Minimum direct gap and lattice parameter a of crystals of space group P3m1 that contain nitrogen

The table below lists the minimum direct gap and lattice parameter a of 10 crystals of space group P3m1 that contain nitrogen, calculated with MS2 in GPAW.

| crystal | minimum direct gap (eV) | a (Å) |
|---|---|---|
| GaBN2 | 3.13 | 2.898 |
| InBN2 | 0.84 | 3.030 |
| AlCuNF | 1.55 | 3.110 |
| ScAlN2 | 3.55 | 3.334 |
| CuBiNF | 0.78 | 3.337 |
| GaInN2 | 0.27 | 3.376 |
| ScGaN2 | 2.16 | 3.399 |
| ScCuNF | 1.60 | 3.485 |
| ScInN2 | 1.44 | 3.550 |
| YScN2 | 1.86 | 3.859 |

In the present data, the lattice parameter a gives no reliable indication of the minimum direct gap. Replacing one element by the next member of its group raises the lattice parameter a each time: ScAlN2 3.334 Å, ScGaN2 3.399 Å, ScInN2 3.550 Å.